Computed density and Debye temperature of crystals that contain magnesium

Calculated here with r2SCAN in VASP: density and Debye temperature of 12 crystals that contain magnesium, one row per crystal.

```
crystal	density (g/cm³)	elastic Debye temperature (K)
MgHg2Te2S (P3m1)	6.271	154.04
BaMg2Bi2 (P-3m1)	5.869	206.94
MgCd2Te2Se (P3m1)	4.982	179.46
MgSe (rock salt)	4.206	402.77
RbMgF3 (cubic perovskite)	4.167	487.41
BaMgSi (P4/nmm)	3.718	285.06
CsKMgSe2 (P-4m2)	3.437	163.18
Mg2Ge (P4/nmm)	3.320	385.42
Mg2Ge (antifluorite)	3.137	471.71
Mg2SeS (P3m1)	2.724	306.65
MgS (rock salt)	2.673	591.96
CaMg3H8 (Immm)	1.482	623.12
```

Sorting by Debye temperature roughly reverses the order by density, with a higher Debye temperature usually meaning a lower density. An exception is RbMgF3 against Mg2SeS. Its Debye temperature is higher (487.41 K against 306.65 K), yet its density is higher (4.167 g/cm³ against 2.724 g/cm³). Also off the trend are MgSe and CsKMgSe2. The Debye temperature of MgSe is higher (402.77 K against 163.18 K), while its density is higher than that of CsKMgSe2 (4.206 g/cm³ against 3.437 g/cm³). Looking down the density column, the values run from 1.482 g/cm³ for CaMg3H8 to 6.271 g/cm³ for MgHg2Te2S.